The mean nearest-neighbour distance and transverse speed of sound of 9 crystals of space group Imm2 were calculated with r2SCAN by means of the unnamed code. The values are reported in the table below.

| crystal | mean nearest-neighbour distance (Å) | transverse speed of sound (km/s) |
|---|---|---|
| ScAu7Pt | 2.816 | 1.0 |
| ZrAu7Pt | 2.809 | 1.0 |
| In2AuSb3 | 2.726 | 1.1 |
| Cu2SiTe3 | 2.537 | 2.2 |
| NaLi2Lu3Rh3Sb3 | 2.821 | 2.4 |
| In3AsP2 | 2.570 | 2.5 |
| AlGaBSb3 | 2.506 | 2.8 |
| LuYAl2O6 | 1.949 | 4.0 |
| LaYAl2O6 | 1.984 | 4.5 |

A tendency is seen for the mean nearest-neighbour distance to decrease as the transverse speed of sound increases: crystals with a higher transverse speed of sound mostly show a smaller mean nearest-neighbour distance. An exception is provided by NaLi2Lu3Rh3Sb3 and ZrAu7Pt. The transverse speed of sound is higher for NaLi2Lu3Rh3Sb3, at 2.4 km/s compared with 1.0 km/s, yet the mean nearest-neighbour distance of NaLi2Lu3Rh3Sb3 is larger, at 2.821 Å compared with 2.809 Å. The largest mean nearest-neighbour distance in the table is found for NaLi2Lu3Rh3Sb3 (2.821 Å), and the smallest mean nearest-neighbour distance for LuYAl2O6 (1.949 Å).